Mean nearest-neighbour distance, minimum optical phonon frequency and formation energy of crystals that contain gallium: Calculated Values

This table covers 14 crystals that contain gallium. Their mean nearest-neighbour distance, minimum optical phonon frequency and formation energy come from PBE calculations run in the unnamed plane-wave code.

| crystal | mean nearest-neighbour distance (Å) | min. optical phonon at Γ (cm⁻¹) | formation energy (eV/atom) |
|---|---|---|---|
| LuAl2GaO6 (R3) | 1.943 | 141.7 | -2.732 |
| GdGa3O6 (C2/m) | 1.921 | 66.8 | -2.167 |
| Y2Sc3GaN6 (C2/m) | 2.247 | -64.3 | -1.423 |
| Y3GaN4 (R-3m) | 2.363 | 45.2 | -1.200 |
| AlGa5N6 (P31m) | 1.940 | 144.2 | -0.597 |
| Al4GaP5 (Imm2) | 2.384 | 92.4 | -0.595 |
| Ti4Al3Ga (Pmmm) | 2.817 | 128.4 | -0.425 |
| ScGaIn2N4 (Cm) | 2.055 | 91.3 | -0.417 |
| GaIn3As4 (Cm) | 2.587 | 40.0 | -0.241 |
| Al2GaSb2As (P3m1) | 2.585 | 43.8 | -0.239 |
| BaMgGa4 (Pmmm) | 2.756 | 38.2 | -0.236 |
| Ga2SbAs (P-4m2) | 2.564 | 61.3 | -0.226 |
| GaAlSb2 (Pmn2_1) | 2.690 | 53.1 | -0.165 |
| GaIn2As2N (P3m1) | 2.374 | 27.3 | 0.059 |

The formation energy ranges from -2.732 eV/atom for LuAl2GaO6 to 0.059 eV/atom for GaIn2As2N. Crystals with a larger mean nearest-neighbour distance mostly have a higher formation energy as well. The tendency fails for Ti4Al3Ga and GaIn2As2N. Although Ti4Al3Ga has the larger mean nearest-neighbour distance, 2.817 Å against 2.374 Å, its formation energy of -0.425 eV/atom is lower than the 0.059 eV/atom of GaIn2As2N. GdGa3O6 and AlGa5N6 have nearly the same mean nearest-neighbour distance, 1.921 Å and 1.940 Å, but clearly different formation energies: -2.167 eV/atom and -0.597 eV/atom. Averaged over the 4 crystals that contain arsenic, the formation energy is -0.162 eV/atom, against -0.996 eV/atom for the rest. Negative values in the phonon table denote imaginary frequencies. They show that the structure is not stable in this form.